Minimum optical phonon frequency, density, mean nearest-neighbour distance and maximum zone-centre phonon frequency without LO shift in crystals that contain lead

The table below lists 11 crystals that contain lead. For each crystal it gives the minimum optical phonon frequency, density, mean nearest-neighbour distance and maximum zone-centre phonon frequency without LO shift. All values were calculated with PET-OMat-S in UPET.

| crystal | structure | min. optical phonon at Γ (cm⁻¹) | density (g/cm³) | mean nearest-neighbour distance (Å) | max. phonon at Γ, no LO shift (cm⁻¹) |
|---|---|---|---|---|---|
| Fe3Co3Pb2C2 | P-4m2 | 77 | 10.9 | 2.110 | 647.1 |
| BePbSeS | Pmm2 | 72 | 5.5 | 2.384 | 467.0 |
| Si7PbC8 | P3m1 | 57 | 4.6 | 1.908 | 897.0 |
| Ag3PbP7 | P2_1/m | 35 | 5.1 | 2.333 | 446.8 |
| Ga2PbTe4 | Cccm | -25 | 6.1 | 2.777 | 221.1 |
| ZrHfPb2S6 | Pmm2 | -33 | 5.6 | 2.527 | 379.5 |
| LaAlPb | I4_1md | -69 | 7.3 | 2.949 | 287.8 |
| TaFePb2O6 | P4/mmm | -90 | 9.4 | 2.138 | 703.1 |
| BaV2PbO6 | P-6m2 | -123 | 6.4 | 2.141 | 647.6 |
| MgTa2PbN4 | I-4m2 | -147 | 11.2 | 2.242 | 503.4 |
| LiTiPbH6 | F-43m | -273 | 4.2 | 1.931 | 1562.1 |

The maximum zone-centre phonon frequency without LO shift and the mean nearest-neighbour distance tend to move in opposite directions. Where the maximum zone-centre phonon frequency without LO shift is higher, the mean nearest-neighbour distance is usually smaller. A few crystals may not follow this. Take BePbSeS and Ag3PbP7 as a counterexample. Their maximum zone-centre phonon frequency without LO shift values are 467.0 cm⁻¹ and 446.8 cm⁻¹. Their mean nearest-neighbour distance values are 2.384 Å and 2.333 Å. So BePbSeS has the higher maximum zone-centre phonon frequency without LO shift, but its mean nearest-neighbour distance is larger. Which crystal has the largest mean nearest-neighbour distance? The answer is LaAlPb, with 2.949 Å. The smallest mean nearest-neighbour distance is found for Si7PbC8, with 1.908 Å.

Check the table for negative phonon frequencies first. A negative number marks an imaginary frequency. If the table has one, the structure is not stable as it stands.